Band gap and electron affinity of sheets that contain bromine

The table lists band gap and electron affinity for 11 sheets that contain bromine. All values were calculated with PBE+D3(BJ) in the unnamed plane-wave code.

```
crystal                      form  band gap (eV)  electron affinity (eV)
NaLiNb2Br12          single layer           1.49                   5.203
CrBr2                    4 layers           0.26                   4.450
Nb2SeS3Br4           single layer           1.37                   4.167
CaCdBr4                  3 layers           3.18                   4.160
CdBr2        parallel, Br over Cd           3.06                   4.134
IrBr3                    2 layers           1.58                   4.036
LiBiBr2Cl2               2 layers           2.82                   3.969
HfBrN                single layer           2.13                   3.960
AuBr                 single layer           1.95                   3.388
AlBr3                    3 layers           3.71                   3.188
CaHBr                single layer           4.24                   2.622
```

- The largest band gap belongs to CaHBr (4.24 eV). The smallest band gap belongs to CrBr2 (0.26 eV).
- As a rule, a larger electron affinity goes with a smaller band gap. Some crystals may not follow it.
- Not every crystal fits. CaCdBr4 has a larger electron affinity than AuBr (4.160 eV against 3.388 eV), but a larger band gap (3.18 eV against 1.95 eV).